## Band gap, density and volume per atom of crystals of space group Pmn2_1

None of the values below were measured. The band gap, density and volume per atom of these 8 crystals of space group Pmn2_1 were calculated with PBE in Quantum ESPRESSO. Calculations with PBE generally overestimate volumes a little, leaving densities a little too low. Not every crystal listed here is guaranteed to be makeable. Calculations of this kind cannot settle that, and some exist only on paper.

```
crystal     band gap (eV)  density (g/cm³)  volume per atom (Å³)
Pd2SiGe             0.000              8.2                 15.82
Nb2VN3              0.000              7.5                 10.22
Sc2HfPbO6           3.183              7.5                 12.74
MnCoB2              0.000              7.0                  8.05
CdPbS2              1.482              5.9                 27.20
CsTlPb2Br6          2.785              5.3                 38.48
GaHO2               3.037              5.2                  8.21
Cu2ZnSnS4           0.000              4.5                 20.44
```

Set side by side, the densities and band gaps in the table do not follow each other in any obvious way. For band gap, the 3 crystals that contain lead average 2.483 eV, against 0.607 eV for the others.